Here we have 9 crystals of space group I-42d, and for each one the table lists the minimum optical phonon frequency, band gap and refractive index, all calculated with r2SCAN in the unnamed code.

```
crystal  min. optical phonon at Γ (cm⁻¹)  band gap (eV)  long-wavelength refractive index
SnSe2                               43.6            1.7                             2.503
AlCuTe2                             61.2            1.7                             2.928
Zn2TeSe                             63.9            1.7                             2.684
AlCuSe2                             64.6            1.5                             2.637
LiInSe2                             65.2            2.1                             2.310
CaLa2S4                             80.9            2.5                             2.576
AlCuS2                              82.3            2.3                             2.449
Si2PbN4                            111.7            1.3                             2.575
MgSiP2                             132.5            1.6                             2.777
```

Sorting these crystals by band gap tells us nothing clear about their minimum optical phonon frequency. Here is a group trend. Moving one element down its column of the periodic table, the minimum optical phonon frequency drops each time: AlCuS2 82.3 cm⁻¹, AlCuSe2 64.6 cm⁻¹, AlCuTe2 61.2 cm⁻¹. If we look down the minimum optical phonon frequency column, MgSiP2 has the highest minimum optical phonon frequency, 132.5 cm⁻¹, while SnSe2 has the lowest minimum optical phonon frequency, 43.6 cm⁻¹. Averaging the minimum optical phonon frequency over the 4 crystals that contain selenium gives 59.3 cm⁻¹. Over the others it gives 93.7 cm⁻¹.